**Elemental crystals, calculated Young's modulus and density of states near the Fermi level**

Below are Young's modulus and density of states near the Fermi level of 12 elemental crystals. All values come from AM05 calculations in SIESTA.

| crystal | structure | Young's modulus (GPa) | DOS within 0.2 eV of the Fermi level (states/eV per atom) |
|---|---|---|---|
| Si | I4_1/amd | 137 | 0.353 |
| Na | bcc | 12 | 0.434 |
| W | bcc | 419 | 0.439 |
| Hf | fcc | 123 | 1.398 |
| Mg | fcc | 45 | 0.463 |
| Sn | diamond | 58 | 0.052 |
| Cr | bcc | 367 | 0.662 |
| Al | fcc | 110 | 0.381 |
| Mo | bcc | 335 | 0.606 |
| Sc | fcc | 64 | 1.861 |
| Ge | diamond | 121 | 0.015 |
| Li | bcc | 11 | 0.477 |

No clear link between the Young's modulus and the density of states near the Fermi level appears here. W has the highest Young's modulus in the table, 419 GPa. The lowest Young's modulus, 11 GPa, belongs to Li. The Young's modulus of Hf (123 GPa) is close to that of Ge (121 GPa), yet their density of states near the Fermi level differs clearly, 1.398 states/eV per atom against 0.015 states/eV per atom.